Using optB86b-vdW in VASP 6.6.1, we calculated the effective electron mass and band gap of 7 crystals that contain selenium, and the results are collected in the table below. The crystal structures had already been relaxed with r2SCAN+D3(BJ) before these calculations were made. The mean atomic mass in the table is not a calculated result, but follows directly from each formula.

```
crystal,structure,mean atomic mass (u),electron mass (mₑ),band gap (eV)
ZnSiSe3,R-3,66.1,0.1,0.749
WMoSe2S2,Pm,83.6,0.6,0.855
Sn4TeSe4S3,P3m1,84.5,0.4,0.531
GaIn3TeSeS2,P3m1,85.6,0.1,0.572
BiSb3Te2Se4,Cm,114.5,0.4,0.422
BiSbTeSe2,Cm,123.3,0.3,0.382
Bi3SbTe2Se4,Cm,132.0,0.2,0.358
```

There is no obvious pattern linking the band gap to the effective electron mass in this set.

These results do not reveal whether each crystal can be produced in practice. A few of them exist only on paper.